For 9 crystals that contain zirconium, we calculated minimum direct gaps with PBE, using GPAW. The results are given in the following table. The geometries were taken from an earlier relaxation with PBEsol. The mean atomic mass requires no calculation of the crystal. It is obtained from the formula alone.

```
crystal             mean atomic mass (u)  minimum direct gap (eV)
ZrHfSe4 (P2_1/m)                      98                      0.9
Zr2SnPb3O9 (Pm)                       71                      2.8
Zr3HfS8 (Pmm2)                        59                      0.9
BaSrZrSnO6 (F-43m)                    53                      4.4
SrZrTiPbO6 (P4mm)                     53                      2.3
Mg2ZrPbO6 (Fm-3m)                     44                      0.7
Sr2ZrTiO6 (Amm2)                      41                      3.1
Zr3TiO8 (P-4m2)                       37                      2.4
Zr3SiO8 (Cmmm)                        36                      2.6
```

Of all entries, Mg2ZrPbO6 shows the smallest minimum direct gap, 0.7 eV, and BaSrZrSnO6 the largest, 4.4 eV. No clear connection between the minimum direct gap and the mean atomic mass can be seen in these data. The 3 crystals that contain strontium have a mean minimum direct gap of 3.3 eV, the others one of 1.7 eV.